### Minimum direct gap, ionisation energy and electron affinity of films with (110) faces

The table lists minimum direct gap, ionisation energy and electron affinity for 15 films with (110) faces. All values were calculated with PBEsol in VASP. The calculations use structures relaxed beforehand with PBE.

| crystal | crystal structure | film | minimum direct gap (eV) | ionisation energy (eV) | electron affinity (eV) |
|---|---|---|---|---|---|
| CsH(110) | CsCl type | 10.9 Å | 2.61 | 2.8 | 0.7 |
| CaHF(110) | half-Heusler | 11.6 Å | 4.30 | 4.9 | 0.9 |
| Rb2KScH6(110) | Fm-3m | 9.7 Å | 2.64 | 4.7 | 2.1 |
| Li3Sb(110) | Fm-3m | 9.3 Å | 0.90 | 3.8 | 2.9 |
| SiGe2Sn(110) | I-42d | 4.2 Å, H-capped | 1.92 | 5.0 | 3.2 |
| AlN(110) | zinc blende | 6.2 Å | 2.62 | 5.8 | 3.4 |
| GeSn(110) | zinc blende | 8.8 Å, H-capped | 0.57 | 4.5 | 3.9 |
| InSb(110) | – | 12 Å, Sb at the surface | 0.48 | 4.6 | 4.1 |
| SiS2(110) | – | 10 Å, S at the surface | 2.45 | 6.7 | 4.3 |
| AgGaS2(110) | I-42d | 8.2 Å | 1.63 | 6.0 | 4.4 |
| Sb4Te3Se3(110) | C2/m | 14.0 Å | 0.60 | 5.0 | 4.4 |
| NbNO(110) | I4_1md | 8.4 Å | 1.71 | 6.3 | 4.6 |
| ZnGeP2(110) | I-42d | 7.8 Å | 1.06 | 5.3 | 4.7 |
| NbBO4(110) | I4_1/amd | 6.7 Å | 2.70 | 7.9 | 5.2 |
| GeSnO4(110) | I4_1md | 9.4 Å | 1.50 | 8.0 | 6.5 |

- The electron affinity of GeSnO4(110) is 6.5 eV, the largest here. The electron affinity of CsH(110) is 0.7 eV, the smallest here.
- The electron affinity follows the ionisation energy in most cases. A higher ionisation energy tends to mean a larger electron affinity.
- Compare SiS2(110) with ZnGeP2(110). SiS2(110) has the higher ionisation energy (6.7 eV against 5.3 eV), but its electron affinity is smaller (4.3 eV against 4.7 eV).
- Crystals that contain hydrogen number 3. On average their electron affinity is 1.2 eV. For the remaining crystals it is 4.3 eV.